Below are density of states near the Fermi level and defect formation energy for 10 lithium vacancies, as obtained from calculations with r2SCAN in GPAW 26.7.0.

```
crystal  crystal structure                                                defect  DOS within 0.4 eV of the Fermi level (states/eV per atom)  defect formation energy (eV)
LiPd2Ge            Heusler                          Li vacancy, cell of 31 atoms                                                      0.459                         1.174
Li3Sb           Cu3Au type            Li vacancy (site 2 of 2), cell of 31 atoms                                                      0.374                         0.909
Li3In               I4/mmm            Li vacancy (site 1 of 2), cell of 31 atoms                                                      0.373                         1.072
Li5Tl2                R-3m            Li vacancy (site 2 of 3), cell of 27 atoms                                                      0.351                         0.948
Li2GaRh              F-43m  Li vacancy (next to 4 Ga and 4 Li), cell of 31 atoms                                                      0.319                         0.983
LiHg             CsCl type                          Li vacancy, cell of 31 atoms                                                      0.305                         0.978
Li2CdPd            Heusler                          Li vacancy, cell of 31 atoms                                                      0.303                         0.858
Li2Ga                 Cmcm           Li vacancy (14-fold site), cell of 35 atoms                                                      0.241                         0.255
LiGa2Pd            Heusler                          Li vacancy, cell of 31 atoms                                                      0.232                         0.485
Li2Si                 R-3m           Li vacancy (13-fold site), cell of 23 atoms                                                      0.177                         0.864
```

- The Li vacancy in LiPd2Ge has the highest defect formation energy, at 1.174 eV. The Li vacancy in Li2Ga has the lowest, at 0.255 eV.
- Where the defect formation energy is higher, the density of states near the Fermi level is usually higher too.
- Compared with the Li vacancy in Li3Sb, the Li vacancy in Li2GaRh has a higher defect formation energy (0.983 eV against 0.909 eV) but a lower density of states near the Fermi level (0.319 states/eV per atom against 0.374 states/eV per atom), contrary to the tendency.
- The comparison of the Li vacancy in Li2Si with the Li vacancy in Li2Ga runs against the tendency too: defect formation energy is 0.864 eV for the Li vacancy in Li2Si and 0.255 eV for the Li vacancy in Li2Ga, so the Li vacancy in Li2Si has the higher defect formation energy, but density of states near the Fermi level is 0.177 states/eV per atom for the Li vacancy in Li2Si and 0.241 states/eV per atom for the Li vacancy in Li2Ga, which makes it lower for the Li vacancy in Li2Si.
- The Li vacancy in Li2CdPd and the Li vacancy in Li2Si have nearly the same defect formation energy (0.858 eV and 0.864 eV) but clearly different densities of states near the Fermi level (0.303 states/eV per atom and 0.177 states/eV per atom).